Crystals of two elements and their mean nearest-neighbour distance and density

For 10 crystals of two elements, the mean nearest-neighbour distance and density were calculated with MACE-MPA-0, using MACE 0.3.16. The results are given in the following table. The mean atomic mass given in the table was not a result of the calculations but followed directly from the chemical formula.

| crystal | mean atomic mass (u) | mean nearest-neighbour distance (Å) | density (g/cm³) |
|---|---|---|---|
| SnPb7 (Pmm2) | 196.1 | 2.9805 | 7.8 |
| SiO2 (P6_422) | 20.0 | 1.6222 | 2.4 |
| LaCu5 (P6/mmm) | 76.1 | 2.6257 | 7.8 |
| Zr5Sn3 (P6_3/mcm) | 101.5 | 2.9252 | 7.3 |
| Al3Ni (Cmmm) | 34.9 | 2.6199 | 4.1 |
| CuPd2 (I4/mmm) | 92.1 | 2.6446 | 10.6 |
| CuAu (Amm2) | 130.3 | 2.6512 | 13.4 |
| Ga7Te10 (R32) | 103.8 | 2.6353 | 5.1 |
| Si3Sn2 (Imm2) | 64.3 | 2.4752 | 4.1 |
| AlNi5 (C2/m) | 53.4 | 2.4930 | 7.9 |

Among these crystals, SiO2 had the smallest mean nearest-neighbour distance (1.6222 Å) and SnPb7 the largest (2.9805 Å). On the whole, the mean nearest-neighbour distance increased with the mean atomic mass, so that crystals with a higher mean atomic mass mostly had a larger mean nearest-neighbour distance. An exception to this tendency was Si3Sn2: its mean atomic mass was higher than that of Al3Ni (64.3 u against 34.9 u), yet its mean nearest-neighbour distance was smaller (2.4752 Å against 2.6199 Å).